### Crystals of space group R3: Young's modulus, density and bulk modulus

This table covers 10 crystals of space group R3. For each crystal it gives the Young's modulus, density and bulk modulus. The values come from calculations with SevenNet-l3i5, run in SevenNet 0.13.0.

| crystal | Young's modulus (GPa) | density (g/cm³) | bulk modulus (GPa) |
|---|---|---|---|
| AlIn6Sb7 | 34.40 | 5.2 | 38.0 |
| AlGa6Sb7 | 42.48 | 5.2 | 27.4 |
| Li2NbBiO6 | 52.11 | 5.5 | 67.4 |
| Li2BiSbO6 | 57.35 | 5.9 | 67.5 |
| Mg2Zn3CdO6 | 100.02 | 4.8 | 114.9 |
| BaHfFe2O6 | 123.32 | 6.7 | 108.8 |
| YTi3O6 | 125.06 | 4.7 | 168.8 |
| MnCoSn2O6 | 126.81 | 6.1 | 142.1 |
| ZrHf3Zn4O12 | 177.63 | 7.5 | 144.6 |
| Al3InO6 | 269.53 | 5.0 | 201.5 |

The highest density belongs to ZrHf3Zn4O12. The lowest density belongs to YTi3O6. The density does not follow the Young's modulus in any clear way here. Compare BaHfFe2O6 with YTi3O6. Their Young's modulus is close, at 123.32 GPa and 125.06 GPa. Their density is clearly different, at 6.7 g/cm³ and 4.7 g/cm³.